**Summary of band gaps for crystals that contain oxygen**

The following table contains calculated values of the band gaps for 21 crystals that contain oxygen. The calculations were performed in GPAW with r2SCAN+D3(BJ). The geometries were taken from an earlier relaxation with r2SCAN. It should be kept in mind that the mean atomic mass follows from the composition and was not calculated.

```json
[
  {"crystal": "CdO", "structure": "CsCl type", "mean atomic mass (u)": 64.2, "band gap (eV)": 0.0},
  {"crystal": "AlGaO3", "structure": "R3c", "mean atomic mass (u)": 28.9, "band gap (eV)": 4.8},
  {"crystal": "GeO2", "structure": "Fd-3m", "mean atomic mass (u)": 34.9, "band gap (eV)": 3.6},
  {"crystal": "In2O", "structure": "Pn-3m", "mean atomic mass (u)": 81.9, "band gap (eV)": 0.0},
  {"crystal": "K2SrC2O6", "structure": "R-3m", "mean atomic mass (u)": 26.0, "band gap (eV)": 4.5},
  {"crystal": "GeS2O6", "structure": "P2_1/c", "mean atomic mass (u)": 25.9, "band gap (eV)": 3.8},
  {"crystal": "CaHClO", "structure": "P6_3mc", "mean atomic mass (u)": 23.1, "band gap (eV)": 6.1},
  {"crystal": "ZnCuO2", "structure": "P3m1", "mean atomic mass (u)": 40.2, "band gap (eV)": 0.0},
  {"crystal": "RbAgO", "structure": "I4/mmm", "mean atomic mass (u)": 69.8, "band gap (eV)": 1.9},
  {"crystal": "CsZnAs3O6", "structure": "R3", "mean atomic mass (u)": 47.2, "band gap (eV)": 3.4},
  {"crystal": "SrGeTeO6", "structure": "P312", "mean atomic mass (u)": 42.6, "band gap (eV)": 4.0},
  {"crystal": "Sr2AlBiO6", "structure": "Fm-3m", "mean atomic mass (u)": 50.7, "band gap (eV)": 1.0},
  {"crystal": "GeO2", "structure": "rutile", "mean atomic mass (u)": 34.9, "band gap (eV)": 2.3},
  {"crystal": "Si2GePbO8", "structure": "C2", "mean atomic mass (u)": 38.7, "band gap (eV)": 2.5},
  {"crystal": "GeO2", "structure": "P6_222", "mean atomic mass (u)": 34.9, "band gap (eV)": 4.0},
  {"crystal": "Zn2Si2GeO8", "structure": "C2/m", "mean atomic mass (u)": 29.8, "band gap (eV)": 2.8},
  {"crystal": "CO2", "structure": "I-42d", "mean atomic mass (u)": 14.7, "band gap (eV)": 8.5},
  {"crystal": "Si3GeO8", "structure": "P3", "mean atomic mass (u)": 23.7, "band gap (eV)": 5.5},
  {"crystal": "K2CaC2O6", "structure": "R-3m", "mean atomic mass (u)": 21.7, "band gap (eV)": 5.1},
  {"crystal": "CdHClO", "structure": "P6_3mc", "mean atomic mass (u)": 41.2, "band gap (eV)": 3.1},
  {"crystal": "LaLuSi2O7", "structure": "C2", "mean atomic mass (u)": 43.8, "band gap (eV)": 5.3}
]
```

- The 3 crystals that contain carbon have a mean band gap of 6.0 eV, compared with 3.0 eV for the remaining crystals.
- A tendency is apparent: where the mean atomic mass is higher, the band gap is usually smaller.
- One exception is LaLuSi2O7, compared with Zn2Si2GeO8. Although the mean atomic mass of LaLuSi2O7 is higher (43.8 u against 29.8 u), its band gap (5.3 eV) is larger than that of Zn2Si2GeO8 (2.8 eV).